This table covers 17 crystals of space group R3m. The mean nearest-neighbour distance and bulk modulus shown for each were calculated with MACE-MPA-0, with MACE 0.3.16 as the code.

| crystal | mean nearest-neighbour distance (Å) | bulk modulus (GPa) |
|---|---|---|
| HfTa7C5 | 2.19 | 257.2 |
| B2PN | 1.68 | 218.1 |
| TiNbCo8W2 | 2.46 | 215.9 |
| Y2Sc2AlN5 | 2.28 | 184.9 |
| Ni2MoSi3 | 2.34 | 172.7 |
| InFeCo4NiSb | 2.53 | 170.5 |
| MoSiC2 | 1.93 | 164.7 |
| Mg2Zn2HgO5 | 2.02 | 106.1 |
| Ga5P4N | 2.26 | 82.0 |
| Al5Sb2P3 | 2.45 | 75.4 |
| Al2Ga3As4N | 2.33 | 72.6 |
| Ga2In3As2P3 | 2.53 | 61.6 |
| Al3GaIn3As7 | 2.53 | 61.1 |
| Zn3Cd2Se4S | 2.49 | 50.5 |
| ZrGe5Sn4 | 2.61 | 48.5 |
| Mg4TeSe3 | 2.62 | 46.4 |
| Mg2TeSe | 2.66 | 42.9 |

Looking at the bulk modulus, HfTa7C5 comes out on top with 257.2 GPa, and Mg2TeSe comes last with 42.9 GPa. Crystals with a larger mean nearest-neighbour distance tend to have a lower bulk modulus, though not in every case. One exception is TiNbCo8W2 compared with Mg2Zn2HgO5: TiNbCo8W2 has the larger mean nearest-neighbour distance of the two (2.46 Å against 2.02 Å), yet its bulk modulus is higher (215.9 GPa against 106.1 GPa).